This table holds calculated values of the net spin moment per atom and degree of spin polarisation near the Fermi level for 6 crystals of four elements. The calculations were done in SIESTA 5.4.2 at the vdW-DF2 level. The crystal structures used here had been relaxed beforehand with PBE. The mean atomic mass is not a calculated result. It follows directly from the chemical formula.

```
crystal    structure  mean atomic mass (u)  net moment per atom (μB)  degree of spin polarisation (%)
NaLiMn2S4       Pmm2                    34                      0.99                             74.0
Al3CoPtRu       P4mm                    73                      0.05                              6.5
RbTiSeO         Pmm2                    57                      0.25                             91.9
Al3CoPtRh       P4mm                    73                      0.13                             23.1
CsTiSeO         Pmm2                    69                      0.24                             82.3
KTiSeO          Pmm2                    45                      0.25                             95.6
```

There is a general tendency for the mean atomic mass to be lower in crystals whose net spin moment per atom is larger. For the net spin moment per atom, the two extremes are NaLiMn2S4, at 0.99 μB, and Al3CoPtRu, at 0.05 μB.